# Tabulated formation energy and effective electron mass for crystals of space group P3m1

In the table that follows, 10 crystals of space group P3m1 are listed together with their formation energy and effective electron mass, as calculated with AM05 in SIESTA 5.4.2.

| crystal | formation energy (eV/atom) | electron mass (mₑ) |
|---|---|---|
| La5ScO9 | -3.4326 | 1.764 |
| La5AlO9 | -3.1869 | 0.910 |
| Rb2KTa3O9 | -2.7080 | 0.437 |
| TiHgN2 | -0.5152 | 0.430 |
| GaBSbP | -0.0291 | 0.383 |
| YScGaN3 | -1.4261 | 0.348 |
| Li3LaAsP | -1.0099 | 0.250 |
| Zn2TeSe | -0.4054 | 0.107 |
| GaInN2 | -0.2754 | 0.053 |
| Ga3As2P | -0.3545 | 0.053 |

The effective electron mass and the formation energy are broadly related in the opposite sense, a larger effective electron mass usually going with a lower formation energy. Comparison of GaBSbP with Zn2TeSe shows a departure from this pattern. The effective electron mass of GaBSbP is larger (0.383 mₑ compared with 0.107 mₑ), whereas its formation energy is higher (-0.0291 eV/atom compared with -0.4054 eV/atom). TiHgN2 and YScGaN3 constitute a further case in which the tendency is not obeyed. Despite the larger effective electron mass of TiHgN2 (0.430 mₑ, as against 0.348 mₑ), the formation energy calculated for TiHgN2, -0.5152 eV/atom, is higher than the -1.4261 eV/atom of YScGaN3. The comparison of Rb2KTa3O9 with TiHgN2 is instructive. With an effective electron mass of 0.437 mₑ and 0.430 mₑ, respectively, the two are almost alike in this respect, but their formation energies of -2.7080 eV/atom and -0.5152 eV/atom are clearly distinct.